This table covers 19 crystals of space group P3m1. For each, the elastic constant C44, mean nearest-neighbour distance and elastic constant C13 were computed with MACE-MPA-0. MACE 0.3.16 was used.

```
crystal     C44 (GPa)  mean nearest-neighbour distance (Å)  C13 (GPa)
BaAlCdSi2        19.7                                2.749      30.62
InAlSb2          18.3                                2.728      24.87
LiSbSe2           6.8                                2.674      14.57
Li3Ag3SbAs        5.5                                2.673      22.23
Ge5Sn7           11.8                                2.656      29.62
Mn3CdSe4         12.0                                2.596      30.17
CoNiPd2          50.7                                2.533     100.97
Co11Pd3          72.4                                2.474     104.07
Al7Si7Ge2        15.0                                2.438      53.46
Zn8TeSe3S4       21.6                                2.408      33.82
NiPdRuSi6        28.7                                2.400     148.31
WMoGeC           66.3                                2.313     165.47
Ge7C             33.2                                2.292      34.67
Si12Sn3C         29.8                                2.275      34.52
CaTiSeO2         67.1                                2.173      73.43
NbVCN            79.6                                2.128     200.76
HgSiPN           22.5                                2.005      65.07
Zn5CuO6          28.1                                1.993      95.52
Si2PbC3          69.7                                1.962     133.67
```

Of all entries, the mean nearest-neighbour distance of BaAlCdSi2 is largest (2.749 Å). That of Si2PbC3 is smallest (1.962 Å). In most cases, a larger mean nearest-neighbour distance goes with a lower elastic constant C13. Exceptions may occur. One exception is CoNiPd2 compared with Si12Sn3C: CoNiPd2 has the larger mean nearest-neighbour distance of the two (2.533 Å against 2.275 Å), yet its elastic constant C13 is higher (100.97 GPa against 34.52 GPa).